For 15 crystals that contain silicon, I calculated the volume per atom, formation energy, shear modulus and minimum optical phonon frequency with MACE-MPA-0, using MACE 0.3.16. The values are collected below.

```json
[
  {"crystal": "MnFePdSi", "structure": "F-43m", "volume per atom (Å³)": 12.671, "formation energy (eV/atom)": -0.256, "shear modulus (GPa)": 49, "min. optical phonon at Γ (cm⁻¹)": 166.3},
  {"crystal": "NbMo2Si6", "structure": "C222", "volume per atom (Å³)": 13.849, "formation energy (eV/atom)": -0.507, "shear modulus (GPa)": 162, "min. optical phonon at Γ (cm⁻¹)": 163.1},
  {"crystal": "Si5PbN8", "structure": "R-3m", "volume per atom (Å³)": 9.639, "formation energy (eV/atom)": -0.437, "shear modulus (GPa)": 165, "min. optical phonon at Γ (cm⁻¹)": 134.1},
  {"crystal": "Si4SnC5", "structure": "I-4m2", "volume per atom (Å³)": 11.558, "formation energy (eV/atom)": -0.036, "shear modulus (GPa)": 123, "min. optical phonon at Γ (cm⁻¹)": 124.9},
  {"crystal": "Ti4CoNi3Si4", "structure": "Pm", "volume per atom (Å³)": 13.222, "formation energy (eV/atom)": -0.849, "shear modulus (GPa)": 84, "min. optical phonon at Γ (cm⁻¹)": 118.0},
  {"crystal": "TiNbSi4", "structure": "C2/m", "volume per atom (Å³)": 14.626, "formation energy (eV/atom)": -0.514, "shear modulus (GPa)": 92, "min. optical phonon at Γ (cm⁻¹)": 112.3},
  {"crystal": "SrCaAl4Si4", "structure": "P2/m", "volume per atom (Å³)": 21.805, "formation energy (eV/atom)": -0.305, "shear modulus (GPa)": 31, "min. optical phonon at Γ (cm⁻¹)": 109.2},
  {"crystal": "Ni6SiGe2", "structure": "P-62m", "volume per atom (Å³)": 11.621, "formation energy (eV/atom)": -0.400, "shear modulus (GPa)": 64, "min. optical phonon at Γ (cm⁻¹)": 100.2},
  {"crystal": "CoIrSi2", "structure": "P2_1", "volume per atom (Å³)": 12.114, "formation energy (eV/atom)": -0.600, "shear modulus (GPa)": 109, "min. optical phonon at Γ (cm⁻¹)": 94.2},
  {"crystal": "LaYSi2O7", "structure": "C2", "volume per atom (Å³)": 14.096, "formation energy (eV/atom)": -3.380, "shear modulus (GPa)": 47, "min. optical phonon at Γ (cm⁻¹)": 69.7},
  {"crystal": "Ni3RuSi8", "structure": "Cmmm", "volume per atom (Å³)": 13.894, "formation energy (eV/atom)": -0.362, "shear modulus (GPa)": 36, "min. optical phonon at Γ (cm⁻¹)": 68.4},
  {"crystal": "CoIr5Si2Ge", "structure": "Pm", "volume per atom (Å³)": 13.729, "formation energy (eV/atom)": -0.284, "shear modulus (GPa)": 71, "min. optical phonon at Γ (cm⁻¹)": 55.9},
  {"crystal": "ZrSi4Ge4C", "structure": "Imm2", "volume per atom (Å³)": 20.145, "formation energy (eV/atom)": 0.101, "shear modulus (GPa)": 23, "min. optical phonon at Γ (cm⁻¹)": 33.0},
  {"crystal": "NiAu2PdSi4", "structure": "Pm", "volume per atom (Å³)": 15.126, "formation energy (eV/atom)": -0.181, "shear modulus (GPa)": 33, "min. optical phonon at Γ (cm⁻¹)": 29.6},
  {"crystal": "HfSiC2", "structure": "P6_3mc", "volume per atom (Å³)": 13.458, "formation energy (eV/atom)": 0.060, "shear modulus (GPa)": 26, "min. optical phonon at Γ (cm⁻¹)": 28.4}
]
```

There is a general tendency for the shear modulus to be higher in crystals whose minimum optical phonon frequency is higher, with some departures. This does not hold for MnFePdSi and CoIrSi2. Although the minimum optical phonon frequency of MnFePdSi is higher (166.3 cm⁻¹ compared with 94.2 cm⁻¹), its shear modulus is lower (49 GPa compared with 109 GPa). At the upper end of the shear modulus values is Si5PbN8 with 165 GPa. At the lower end is ZrSi4Ge4C with 23 GPa. For MnFePdSi the minimum optical phonon frequency is 166.3 cm⁻¹, and for NbMo2Si6 it is 163.1 cm⁻¹, so the two are close. Their shear moduli, however, are 49 GPa and 162 GPa.